Calculated density of states near the Fermi level, net spin moment per atom and degree of spin polarisation near the Fermi level of crystals that contain platinum

The table lists density of states near the Fermi level, net spin moment per atom and degree of spin polarisation near the Fermi level for 15 crystals that contain platinum, all calculated with r2SCAN in VASP 6.6.1. The crystal structures were relaxed beforehand with another method, PBEsol.

| crystal | DOS within 0.2 eV of the Fermi level (states/eV per atom) | net moment per atom (μB) | degree of spin polarisation (%) |
|---|---|---|---|
| Ni6PdPt (P4/mmm) | 1.236 | 0.681 | 76.4 |
| CoNi6Pt (P4/mmm) | 1.080 | 0.829 | 71.3 |
| Ni3PdPt4 (P4mm) | 0.879 | 0.523 | 41.5 |
| Fe3Co2Pt (P-3m1) | 0.831 | 2.225 | 67.6 |
| CoPt (CsCl type) | 0.790 | 1.215 | 80.0 |
| Co2NiPt (Pmmm) | 0.781 | 1.247 | 63.3 |
| Fe2Co2NiPt (Amm2) | 0.711 | 1.736 | 59.2 |
| Fe3NiPt (P4mm) | 0.638 | 1.951 | 59.6 |
| Co3Cu3Pt2 (P4mm) | 0.633 | 0.821 | 61.0 |
| Fe2CoPt (Cmcm) | 0.619 | 2.027 | 59.5 |
| FeCoPt2 (Pmmm) | 0.608 | 1.494 | 55.4 |
| Fe2Ni5Pt (Cmmm) | 0.599 | 1.302 | 53.5 |
| V3PtSi4 (Pm) | 0.537 | 0.361 | 40.7 |
| Co2PtSi3 (P4/mmm) | 0.335 | 0.269 | 31.9 |
| CoPd4PtSi3 (Pm) | 0.178 | 0.152 | 22.3 |

On the whole, the crystals with a higher density of states near the Fermi level are also those with a higher degree of spin polarisation near the Fermi level, with some exceptions. Compare Ni3PdPt4 with Co3Cu3Pt2: Ni3PdPt4 has the higher density of states near the Fermi level, 0.879 states/eV per atom against 0.633 states/eV per atom, and still its degree of spin polarisation near the Fermi level (41.5 %) is lower than that of Co3Cu3Pt2 (61.0 %). The density of states near the Fermi level is highest for Ni6PdPt (1.236 states/eV per atom) and lowest for CoPd4PtSi3 (0.178 states/eV per atom).